The band gap and bulk modulus of crystals that contain barium, as calculated

Listed below are 9 crystals that contain barium with their band gap and bulk modulus. All values were calculated with LDA in SIESTA 5.4.2.

```
crystal             band gap (eV)  bulk modulus (GPa)
Ba2CaMoO6 (Fm-3m)             2.0                 136
Ba3SrF8 (Pm-3m)               6.4                  79
Ba2TiPbO6 (Fm-3m)             1.4                 160
BaF2 (fluorite)               6.7                  73
Ba2GaSbO6 (P4/mmm)            0.0                 158
BaSrScTaO6 (F-43m)            3.0                 179
BaBiClO2 (Cmcm)               3.2                  50
BaSnO2 (P4mm)                 0.5                  73
BaPb2P2 (P-3m1)               0.0                  43
```

No clear relation between the bulk modulus and the band gap can be seen in this table. As is usual for LDA, the calculated band gaps are expected to be smaller than measured ones.